For 15 crystals of space group P-6m2, the table gives the density, formation energy and mean nearest-neighbour distance as HSE06 calculations in VASP yield them.

| crystal | density (g/cm³) | formation energy (eV/atom) | mean nearest-neighbour distance (Å) |
|---|---|---|---|
| Mg5ZnO6 | 3.5 | −2.58 | 2.010 |
| Y2CuAgO4 | 5.4 | −2.51 | 2.026 |
| Sc2CuAgO4 | 5.0 | −2.51 | 1.997 |
| Mg5CdO6 | 3.8 | −2.44 | 2.059 |
| Mg5HgO6 | 4.7 | −2.25 | 2.060 |
| Al2CuAgO4 | 5.7 | −2.15 | 1.919 |
| AlGaAg2O4 | 6.8 | −1.68 | 1.996 |
| Ga2CuAgO4 | 6.7 | −1.39 | 1.957 |
| CuAgBi2O4 | 7.6 | −0.76 | 2.055 |
| TaNbC2 | 11.3 | −0.61 | 2.223 |
| CsZnAs | 4.9 | −0.52 | 2.923 |
| CsZnSb | 4.8 | −0.47 | 3.111 |
| CsZnP | 4.4 | −0.45 | 2.843 |
| HgPb5Se2S4 | 6.5 | −0.38 | 2.835 |
| Al2SbAs | 5.1 | −0.13 | 2.691 |

The table shows a tendency for the formation energy to increase along with the mean nearest-neighbour distance. Mg5ZnO6 and Al2CuAgO4 run against this trend: Mg5ZnO6 has the larger mean nearest-neighbour distance (2.010 Å against 1.919 Å), yet its formation energy is lower, −2.58 eV/atom against −2.15 eV/atom. The formation energy climbs step by step as one element descends its group: Mg5ZnO6 −2.58 eV/atom, Mg5CdO6 −2.44 eV/atom, Mg5HgO6 −2.25 eV/atom.